Minimum direct gaps of crystals that contain silicon: calculated values

Calculations with PBEsol in GPAW 26.7.0 were made for 16 crystals that contain silicon, and the minimum direct gaps obtained from them are listed below. All structures used here had first been relaxed with r2SCAN. No calculation was needed for the mean atomic mass, which was obtained from the formula of each crystal.

| crystal | minimum direct gap (eV) | mean atomic mass (u) |
|---|---|---|
| SiSe2 (C222_1) | 1.9 | 62 |
| SiGe (Pmm2) | 0.5 | 50 |
| BeSiAs2 (I-42d) | 0.9 | 47 |
| ZnCu2SiS4 (Pmn2_1) | 1.3 | 44 |
| Cu2SiS3 (Cmc2_1) | 1.4 | 42 |
| ZrSiGe2O6 (Amm2) | 3.0 | 36 |
| SiGe5N8 (F-43m) | 1.9 | 36 |
| SnSiO4 (Pc) | 3.4 | 35 |
| Si7Ge (P-4m2) | 0.6 | 34 |
| Mg2SiSnN4 (C2) | 2.3 | 31 |
| SiGe3O8 (P2) | 2.6 | 31 |
| SiS2 (C222_1) | 2.7 | 31 |
| SiGeO4 (Pnc2) | 3.2 | 27 |
| Si3GeO8 (P3) | 5.1 | 24 |
| Al2SiO5 (Cmcm) | 5.7 | 20 |
| SiO2 (P6_222) | 6.1 | 20 |

In most cases, a crystal with a larger minimum direct gap than another had a lower mean atomic mass. An exception was found in SiSe2 and Si7Ge. Although the minimum direct gap was larger for SiSe2 (1.9 eV) than for Si7Ge (0.6 eV), the mean atomic mass of SiSe2 was higher: 62 u against 34 u. Splitting the table into the 7 crystals that contain oxygen and the rest gave mean values of the minimum direct gap of 4.2 eV and 1.5 eV, respectively. The largest minimum direct gap in the table was that of SiO2, 6.1 eV, and the smallest was that of SiGe, 0.5 eV.